# Table of maximum zone-centre phonon frequency without LO shift and lattice parameter c for crystals of the WC type

The table below lists the maximum zone-centre phonon frequency without LO shift and lattice parameter c of 16 crystals of the WC type, as calculated with PET-MAD-S 1.6 in UPET.

| crystal | max. phonon at Γ, no LO shift (cm⁻¹) | c (Å) |
|---|---|---|
| NbN | 514 | 2.88 |
| NbP | 353 | 3.35 |
| NbAs | 275 | 3.51 |
| MoSb | 250 | 3.65 |
| AlRu | 359 | 3.90 |
| AlCu | 313 | 4.04 |
| TiCu | 267 | 4.39 |
| MgRu | 322 | 4.39 |
| MgZn | 259 | 4.46 |
| GaAg | 150 | 4.54 |
| InAg | 144 | 4.56 |
| ZrGa | 248 | 4.61 |
| ZnAl | 237 | 4.63 |
| ZrAl | 329 | 5.01 |
| CdPb | 93 | 5.34 |
| MgZr | 237 | 5.47 |

No crystal in the table exceeded MgZr in lattice parameter c (5.47 Å), and none fell below NbN (2.88 Å). The table showed a tendency for the maximum zone-centre phonon frequency without LO shift to be lower in crystals where the lattice parameter c was larger. This tendency did not hold for ZrAl and MoSb. Although ZrAl had the larger lattice parameter c (5.01 Å against 3.65 Å), its maximum zone-centre phonon frequency without LO shift of 329 cm⁻¹ was higher than the 250 cm⁻¹ of MoSb. A mean lattice parameter c of 3.25 Å was found for the 3 crystals that contain niobium, against 4.54 Å for the rest.